Each of the 12 point defects in crystals that contain silicon below appears with its change in volume per atom and distance to the site's neighbours, computed with PET-MAD-S 1.6 in UPET.

| crystal | crystal structure | defect | change in volume (%) | mean distance to neighbours (Å) |
|---|---|---|---|---|
| Si3Ge3Sn2 | P3m1 | 16.7% Al, −1.5% biaxial strain in the (0001) plane | 0.73 | 2.52 |
| Si7Sn | Pmm2 | As-doped, cell of 32 atoms | −1.59 | 2.44 |
| HfTiSi4 | Amm2 | 12.5% Ga | 1.15 | 2.67 |
| SiGe | P-3m1 | 16.7% Pb | 6.29 | 2.61 |
| ZrSiS | P4/nmm | Se-doped, cell of 24 atoms | 1.15 | 2.76 |
| Nb2Si3C5 | P3m1 | B-doped, cell of 40 atoms | 0.46 | 2.07 |
| TaSi4C5 | R3m | 20% B | 4.73 | 2.02 |
| Pt8Si5Ge3 | Cm | 20% As | 1.61 | 2.69 |
| HfTiSi2 | P2_1/m | 25% Zr, +3% biaxial strain in the (100) plane | 0.34 | 2.76 |
| Si7C | P-43m | P-doped, cell of 32 atoms | 3.23 | 2.36 |
| Si5Ge7 | Cm | 10% P | −0.32 | 2.39 |
| SiGe9 | R3m | In-doped, cell of 40 atoms | 1.22 | 2.55 |

In this set of crystals, the distance to the site's neighbours does not follow the change in volume per atom in any clear way.